### Computed formation energy, mean nearest-neighbour distance and band gap for a set of crystals of space group I-4

Calculations with PBEsol in VASP 6.6.1 provide the formation energy, mean nearest-neighbour distance and band gap of 7 crystals of space group I-4, which are set out in the table below.

```
crystal	formation energy (eV/atom)	mean nearest-neighbour distance (Å)	band gap (eV)
AlGaAg2Te4	-0.2600	2.662	0.6
MgZnGe2Sb4	0.0092	2.662	0.0
CuAgHgSiTe4	-0.0756	2.601	0.0
CuAgHgSiSe4	-0.2547	2.403	0.0
CuAgHgSiS4	-0.3924	2.260	0.4
SrCaHfTiO6	-3.3678	2.076	2.9
Zr2TiNbO8	-3.1772	1.943	0.0
```

Each step down the group in the series CuAgHgSiS4 2.260 Å, CuAgHgSiSe4 2.403 Å, CuAgHgSiTe4 2.601 Å brings an increase in the mean nearest-neighbour distance. As a rough tendency, rather than a strict rule, the formation energy is higher for those crystals whose mean nearest-neighbour distance is larger. AlGaAg2Te4 runs against this tendency: its mean nearest-neighbour distance of 2.662 Å is larger than that of CuAgHgSiTe4 (2.601 Å), yet its formation energy, -0.2600 eV/atom, is lower than the -0.0756 eV/atom found for CuAgHgSiTe4.